The following table holds mean nearest-neighbour distance and density of 12 crystals of space group Cc, as computed with GFN1-xTB in tblite. We take the mean atomic mass from the formula, not from the calculations.

```json
[
  {"crystal": "Al3GaP4", "mean atomic mass (u)": 34, "mean nearest-neighbour distance (Å)": 2.40, "density (g/cm³)": 2.630},
  {"crystal": "Al2GaP3", "mean atomic mass (u)": 36, "mean nearest-neighbour distance (Å)": 2.40, "density (g/cm³)": 2.756},
  {"crystal": "Al2AsP", "mean atomic mass (u)": 40, "mean nearest-neighbour distance (Å)": 2.38, "density (g/cm³)": 3.095},
  {"crystal": "Al3As2P", "mean atomic mass (u)": 44, "mean nearest-neighbour distance (Å)": 2.38, "density (g/cm³)": 3.371},
  {"crystal": "AlGaInP3", "mean atomic mass (u)": 51, "mean nearest-neighbour distance (Å)": 2.41, "density (g/cm³)": 3.653},
  {"crystal": "GaAl3As4", "mean atomic mass (u)": 56, "mean nearest-neighbour distance (Å)": 2.42, "density (g/cm³)": 4.203},
  {"crystal": "Al2GaAs3", "mean atomic mass (u)": 58, "mean nearest-neighbour distance (Å)": 2.43, "density (g/cm³)": 4.301},
  {"crystal": "GaAlAs2", "mean atomic mass (u)": 62, "mean nearest-neighbour distance (Å)": 2.44, "density (g/cm³)": 4.490},
  {"crystal": "Ga3As2P", "mean atomic mass (u)": 65, "mean nearest-neighbour distance (Å)": 2.46, "density (g/cm³)": 4.598},
  {"crystal": "In5AsP3N", "mean atomic mass (u)": 76, "mean nearest-neighbour distance (Å)": 2.45, "density (g/cm³)": 5.102},
  {"crystal": "Cu3I2Br", "mean atomic mass (u)": 87, "mean nearest-neighbour distance (Å)": 2.60, "density (g/cm³)": 5.184},
  {"crystal": "Ge3Sn", "mean atomic mass (u)": 84, "mean nearest-neighbour distance (Å)": 2.50, "density (g/cm³)": 5.981}
]
```

We see a general tendency for a larger mean nearest-neighbour distance to go with a higher mean atomic mass. Al3GaP4 and Al2AsP do not fit the tendency. With the larger mean nearest-neighbour distance (2.40 Å against 2.38 Å), Al3GaP4 still has the lower mean atomic mass (34 u against 40 u).